Results for crystals that contain nickel: density of states near the Fermi level and Fermi velocity

I used VASP 6.6.1 with LDA to calculate the density of states near the Fermi level and Fermi velocity for 10 crystals that contain nickel. The table gives the values I obtained. Before these calculations, I had relaxed the crystal structures with r2SCAN. I did not calculate the mean atomic mass, since it can be worked out from the chemical formula alone.

\begin{tabular}{lrrr}
\hline
crystal & DOS within 0.2 eV of the Fermi level (states/eV per atom) & mean Fermi velocity (×10⁵ m/s) & mean atomic mass (u) \\
\hline
Ni3Si (Cu3Au type) & 0.546 & 1.5 & 51.0 \\
CoNiSiGe (Pmm2) & 0.509 & 3.3 & 54.6 \\
NiW (P4/mmm) & 0.920 & 4.2 & 121.3 \\
NiH (rock salt) & 0.392 & 4.3 & 29.9 \\
BeNi (CsCl type) & 0.482 & 4.4 & 33.9 \\
NiPtSi2 (P4mm) & 0.270 & 5.6 & 77.5 \\
NiCu2Ag (I-4m2) & 0.475 & 5.8 & 73.4 \\
NiSi (Pmmn) & 0.278 & 5.9 & 43.4 \\
NiSi2 (fluorite) & 0.296 & 6.8 & 38.3 \\
NiCuSb2 (P-3m1) & 0.383 & 7.3 & 91.4 \\
\hline
\end{tabular}

Of all the crystals in the table, NiCuSb2 has the highest Fermi velocity (7.3 ×10⁵ m/s) and Ni3Si the lowest (1.5 ×10⁵ m/s). As far as I can see, the density of states near the Fermi level tends to be lower where the Fermi velocity is higher, with some exceptions. I noticed at least one case that does not fit. With 7.3 ×10⁵ m/s, the Fermi velocity of NiCuSb2 is higher than the 5.6 ×10⁵ m/s of NiPtSi2, but the density of states near the Fermi level of NiCuSb2 is higher, at 0.383 states/eV per atom against 0.270 states/eV per atom.